This table collects calculated energy above the bulk and mean nearest-neighbour distance for 9 single layers, obtained with PET-OMat-S+D3(BJ) as implemented in UPET.

| crystal | energy above the bulk (J/m²) | mean nearest-neighbour distance (Å) |
|---|---|---|
| MgMn2O8 | 0.19 | 1.6447 |
| ZrHfTeO3 | 0.46 | 2.1723 |
| WMo2S6 | 0.49 | 2.4032 |
| AlGaIn2Se6 | 0.27 | 2.4950 |
| ZnCdCl4 | 0.20 | 2.5165 |
| SrSbSe3 | 0.27 | 2.6417 |
| Sb2As2Te5Se | 0.42 | 2.8485 |
| ThTe2I2 | 0.29 | 2.9950 |
| Bi2Te2S | 0.36 | 3.0023 |

Sorting the entries by energy above the bulk gives no recognizable pattern in the mean nearest-neighbour distance. For energy above the bulk, the extremes are WMo2S6 with 0.49 J/m² and MgMn2O8 with 0.19 J/m². A mean energy above the bulk of 0.38 J/m² holds for the 4 crystals that contain tellurium, against 0.28 J/m² for all others.